# Table of volume per atom, density of states near the Fermi level and lattice parameter c for crystals of space group I4/mmm that contain arsenic

For 11 crystals of space group I4/mmm that contain arsenic, volume per atom, density of states near the Fermi level and lattice parameter c were calculated with SCAN using VASP 6.6.1 and are tabulated below.

| crystal | volume per atom (Å³) | DOS within 0.2 eV of the Fermi level (states/eV per atom) | c (Å) |
|---|---|---|---|
| CaNi2As2 | 16.15 | 0.5 | 9.87 |
| CaFe2As2 | 15.90 | 0.4 | 10.24 |
| SrNi2As2 | 17.77 | 0.6 | 10.64 |
| As2SeO2 | 14.17 | 0.0 | 11.13 |
| SrFe2As2 | 17.67 | 0.5 | 11.50 |
| BaNi2As2 | 19.82 | 0.7 | 11.91 |
| BaRu2As2 | 21.21 | 0.3 | 12.29 |
| BaFe2As2 | 19.21 | 0.6 | 12.59 |
| BaRh2As2 | 21.10 | 0.6 | 13.00 |
| RbNi2As2 | 21.17 | 0.5 | 13.20 |
| KFe2As2 | 19.25 | 0.4 | 14.88 |

Lattice parameter c and volume per atom tend to rise together. Compared with BaRu2As2, KFe2As2 has the larger lattice parameter c (14.88 Å against 12.29 Å), yet its volume per atom of 19.25 Å³ is smaller than the 21.21 Å³ of BaRu2As2. Likewise, As2SeO2 has a larger lattice parameter c than CaNi2As2 (11.13 Å against 9.87 Å), and its volume per atom (14.17 Å³) is nonetheless smaller than that of CaNi2As2 (16.15 Å³). At 21.21 Å³, the volume per atom of BaRu2As2 is the largest volume per atom in the table. At 14.17 Å³, that of As2SeO2 is the smallest volume per atom.